### Calculated ionisation energy, surface energy and band gap of films that contain oxygen

Below, the ionisation energy, surface energy and band gap are listed for 16 films that contain oxygen. These values were obtained from calculations with r2SCAN+D3(BJ)-ATM in the unnamed plane-wave code.

<table>
<tr><th>crystal</th><th>crystal structure</th><th>film</th><th>ionisation energy (eV)</th><th>surface energy (J/m²)</th><th>band gap (eV)</th></tr>
<tr><td>Mg4VO5(001)</td><td>I4/m</td><td>4.2 Å</td><td>1.9</td><td>1.32</td><td>0.266</td></tr>
<tr><td>SrCa4O5(010)</td><td>C2/m</td><td>3.4 Å</td><td>3.8</td><td>1.39</td><td>2.680</td></tr>
<tr><td>MgZnO2(11-20)</td><td>R-3m</td><td>4.5 Å</td><td>4.5</td><td>2.41</td><td>0.481</td></tr>
<tr><td>ScIn2Cu3O6(010)</td><td>C2/m</td><td>4.9 Å</td><td>4.5</td><td>1.25</td><td>0.911</td></tr>
<tr><td>MoO2(311)</td><td>fluorite</td><td>8.9 Å</td><td>4.9</td><td>2.31</td><td>0.842</td></tr>
<tr><td>Mg3Cd2O5(010)</td><td>Immm</td><td>6.7 Å</td><td>5.2</td><td>0.99</td><td>2.200</td></tr>
<tr><td>KSrCO3F(11-20)</td><td>P-6m2</td><td>5.2 Å</td><td>5.5</td><td>0.58</td><td>4.247</td></tr>
<tr><td>La2O3(0001)</td><td>P-3m1</td><td>12.4 Å</td><td>5.7</td><td>0.94</td><td>4.449</td></tr>
<tr><td>SrTiO3(100)</td><td>I4/mcm</td><td>8.3 Å</td><td>6.4</td><td>1.41</td><td>2.848</td></tr>
<tr><td>TiZnO3(10-11)</td><td>R-3</td><td>16.7 Å</td><td>6.9</td><td>1.46</td><td>3.244</td></tr>
<tr><td>ThGeO4(001)</td><td>I4_1/a</td><td>8.6 Å</td><td>7.0</td><td>1.21</td><td>4.533</td></tr>
<tr><td>HfO2(101)</td><td>P4_2/nmc</td><td>14.6 Å</td><td>7.1</td><td>1.49</td><td>4.783</td></tr>
<tr><td>SiO2(001)</td><td>P4_2/mnm</td><td>8.1 Å</td><td>7.1</td><td>2.99</td><td>3.468</td></tr>
<tr><td>SrTa2O6(11-20)</td><td>P-31m</td><td>7.9 Å</td><td>7.8</td><td>1.19</td><td>4.726</td></tr>
<tr><td>TiO2(101)</td><td>I4_1/amd</td><td>7.0 Å</td><td>8.0</td><td>0.74</td><td>3.245</td></tr>
<tr><td>ScVO4(001)</td><td>I4_1/a</td><td>13.2 Å</td><td>8.1</td><td>0.86</td><td>2.767</td></tr>
</table>

A tendency can be seen for the band gap to be larger where the ionisation energy is higher. An exception is seen with ScVO4(001) and La2O3(0001): ScVO4(001) has the higher ionisation energy (8.1 eV against 5.7 eV), yet its band gap (2.767 eV) is smaller than that of La2O3(0001) (4.449 eV). Averaged over the 3 crystals that contain magnesium, the band gap comes to 0.982 eV. The other crystals give a mean of 3.288 eV.